# Computed change in volume per atom and distance to the site's neighbours for copper-doped crystals

Using UPET with PET-OMat-S, the change in volume per atom and distance to the site's neighbours were calculated for 16 copper-doped crystals, and the results are collected below.

| crystal | crystal structure | defect | change in volume (%) | mean distance to neighbours (Å) |
|---|---|---|---|---|
| Ti4Co7Ge6 | Im-3m | Cu-doped, cell of 34 atoms | 1.1 | 2.456 |
| NiMoP | P-62m | Cu-doped, cell of 27 atoms | 0.4 | 2.598 |
| Ni3Si | Cu3Au type | Cu-doped, cell of 32 atoms | 0.3 | 2.492 |
| NiO | R-3m | Cu-doped, cell of 28 atoms | 0.1 | 2.131 |
| ZnAl2O4 | spinel | Cu-doped, cell of 56 atoms | 0.1 | 1.994 |
| MnFe6Co | P4/mmm | Cu-doped, cell of 32 atoms | -0.1 | 2.486 |
| Zn3CdO4 | Pm | Cu-doped, cell of 32 atoms | -0.2 | 2.026 |
| Mg2ZnO3 | P-3m1 | Cu-doped, cell of 36 atoms | -0.3 | 2.075 |
| Nb3Pt | Pm-3n | Cu-doped, cell of 32 atoms | -0.4 | 2.887 |
| Ir | fcc | Cu-doped, cell of 27 atoms | -0.5 | 2.740 |
| PtSi | Pnma | Cu-doped, cell of 32 atoms | -0.5 | 2.649 |
| ZnCdTe2 | P3m1 | Cu-doped, cell of 36 atoms | -0.8 | 2.645 |
| Zn2TeS | R3m | Cu-doped, cell of 28 atoms | -1.2 | 2.470 |
| MnAlFeAu | F-43m | Cu-doped, cell of 32 atoms | -1.6 | 2.534 |
| CdSe | zinc blende | Cu-doped, cell of 32 atoms | -2.2 | 2.458 |
| Cd2HgSeS2 | P3m1 | Cu-doped, cell of 24 atoms | -3.1 | 2.361 |

The largest change in volume per atom in the table belongs to Cu-doped Ti4Co7Ge6 (1.1 %). The smallest belongs to Cu-doped Cd2HgSeS2 (-3.1 %). Comparing change in volume per atom with distance to the site's neighbours across the table reveals no clear trend.